Calculations with r2SCAN+rVV10 in the unnamed code give the gap between filled and empty levels, maximum shift of a host atom and outward shift of the neighbours of the 12 point defects in crystals that contain hafnium shown in the table.

```
crystal        crystal structure                                               defect  gap between filled and empty levels (eV)  max. shift of a host atom (Å)  mean outward shift of neighbours (Å)
Hf2SnSe3S3                  P3m1            S vacancy (site 2 of 3), cell of 62 atoms                                       0.6                          0.576                                 0.076
HfSn2SeS5                   P3m1    Hf-on-Sn antisite (next to 6 S), cell of 36 atoms                                       0.6                          0.013                                -0.007
CaHf2PbO6                   Imm2                  Ca-on-Pb antisite, cell of 40 atoms                                       4.0                          0.170                                -0.121
ZrHfGe2O8                    I-4           Ge vacancy (site 1 of 2), cell of 23 atoms                                       1.2                          0.128                                 0.117
HfPtSn2S8                   P3m1     Sn-on-S antisite (site 7 of 8), cell of 36 atoms                                       0.1                          0.718                                 0.087
ZrHf2Si4SnO16               Immm            O vacancy (site 2 of 5), cell of 23 atoms                                       1.4                          0.295                                 0.147
ZrHfO4                    I4_1/a                         Hf vacancy, cell of 23 atoms                                       0.7                          0.212                                 0.038
Ba2HfTiO6                  Fm-3m                  Hf-on-Ti antisite, cell of 40 atoms                                       3.0                          0.060                                 0.060
HfTi3O8                     Immm           Ti vacancy (site 1 of 2), cell of 35 atoms                                       0.0                          0.583                                 0.290
HfTiPb2O6                   P4mm           O vacancy (next to 1 Hf), cell of 29 atoms                                       1.1                          0.485                                 0.235
ZrHf3O8                    P-42m                         Zr vacancy, cell of 47 atoms                                       4.1                          1.323                                 0.238
Zr2HfTiO8                   C222  O vacancy (next to 1 Ti and 2 Zr), cell of 35 atoms                                       0.8                          0.098                                -0.020
```

Of all entries, the Ti vacancy in HfTi3O8 has the largest outward shift of the neighbours (0.290 Å) and the Ca-on-Pb antisite in CaHf2PbO6 the smallest (-0.121 Å). Crystals with a larger outward shift of the neighbours tend to have a larger maximum shift of a host atom as well. The trend does not hold for every pair. The Hf-on-Ti antisite in Ba2HfTiO6 has the larger outward shift of the neighbours (0.060 Å against -0.121 Å), yet its maximum shift of a host atom is smaller than that of the Ca-on-Pb antisite in CaHf2PbO6 (0.060 Å against 0.170 Å).